**A look at effective electron mass, Poisson's ratio and entropy at 298 K in crystals that contain boron**

The table below lists the effective electron mass, Poisson's ratio and entropy at 298 K of 13 crystals that contain boron, all calculated with PBEsol in VASP.

| crystal | structure | electron mass (mₑ) | Poisson's ratio | entropy at 298 K (J/(K·mol of atoms)) |
|---|---|---|---|---|
| GaBO3 | R-3c | 0.6 | 0.27 | 13 |
| AlB5N6 | P31m | 0.4 | 0.18 | 5 |
| CuBSe2 | I-42d | 0.4 | 0.28 | 27 |
| B3PN2 | I-4m2 | 0.4 | 0.15 | 6 |
| B3P2N | Imm2 | 0.4 | 0.15 | 8 |
| AlBP2 | R3m | 0.3 | 0.23 | 16 |
| AlBAs2 | R3m | 0.3 | 0.23 | 23 |
| B6Sb5As | Cm | 0.3 | 0.18 | 20 |
| Al2BAsP2 | I-4m2 | 0.3 | 0.27 | 21 |
| B3Sb2As | Imm2 | 0.3 | 0.17 | 19 |
| B3SbAsP | Cm | 0.3 | 0.16 | 16 |
| B3PN2 | Imm2 | 0.3 | 0.15 | 6 |
| Ga3BP4 | P-43m | 0.3 | 0.23 | 22 |

There is a clear tendency here for a higher entropy at 298 K to come with a higher Poisson's ratio. B6Sb5As and GaBO3 go against this trend. B6Sb5As has the higher entropy at 298 K (20 J/(K·mol of atoms) against 13 J/(K·mol of atoms)), yet its Poisson's ratio is lower, at 0.18 against 0.27. The same thing happens with B3P2N and AlB5N6. With 8 J/(K·mol of atoms), B3P2N has the higher entropy at 298 K of the two (AlB5N6 has 5 J/(K·mol of atoms)), and still its Poisson's ratio is lower, at 0.15 against 0.18 for AlB5N6. Of all the crystals here, CuBSe2 has the highest entropy at 298 K (27 J/(K·mol of atoms)) and AlB5N6 the lowest (5 J/(K·mol of atoms)).